Summary of outward shift of the neighbours, maximum shift of a host atom and defect formation energy for barium vacancies

This memo collects calculated outward shift of the neighbours, maximum shift of a host atom and defect formation energy for 10 barium vacancies. The calculations were run with PET-OMat-S in UPET.

```
crystal    crystal structure                        defect  mean outward shift of neighbours (Å)  max. shift of a host atom (Å)  defect formation energy (eV)
BaAlBO3F2              P-62c  Ba vacancy, cell of 47 atoms                                  0.12                           0.14                          10.6
BaTiO3                  P4mm  Ba vacancy, cell of 39 atoms                                  0.04                           0.08                           7.9
BaCaGe2O6             P4/mmm  Ba vacancy, cell of 39 atoms                                  0.05                           0.09                           7.6
Ba2TiO4               I4/mmm  Ba vacancy, cell of 34 atoms                                  0.10                           0.17                           7.2
Ba2CuSeO2             P4/mmm  Ba vacancy, cell of 23 atoms                                  0.14                           0.25                           5.8
BaTiAg2S4               I222  Ba vacancy, cell of 31 atoms                                  0.09                           0.33                           5.8
BaAgBi              P6_3/mmc  Ba vacancy, cell of 23 atoms                                 -0.02                           0.09                           3.1
Ba2BiSb2                Immm  Ba vacancy, cell of 24 atoms                                  0.01                           0.15                           2.9
BaRh2            cubic Laves  Ba vacancy, cell of 23 atoms                                 -0.05                           0.30                           2.4
BaTaO3      cubic perovskite  Ba vacancy, cell of 34 atoms                                  0.04                           0.06                           1.1
```

Of the crystals in the table, the Ba vacancy in BaTiAg2S4 has the largest maximum shift of a host atom, at 0.33 Å, and the Ba vacancy in BaTaO3 has the smallest, at 0.06 Å. In this table, the maximum shift of a host atom and the outward shift of the neighbours show no clear relation to each other. Taking the 6 crystals that contain oxygen as one group, their mean maximum shift of a host atom is 0.13 Å. The remaining crystals have a mean of 0.22 Å. Defect energies are for neutral defects, with atoms exchanged with the pure elements.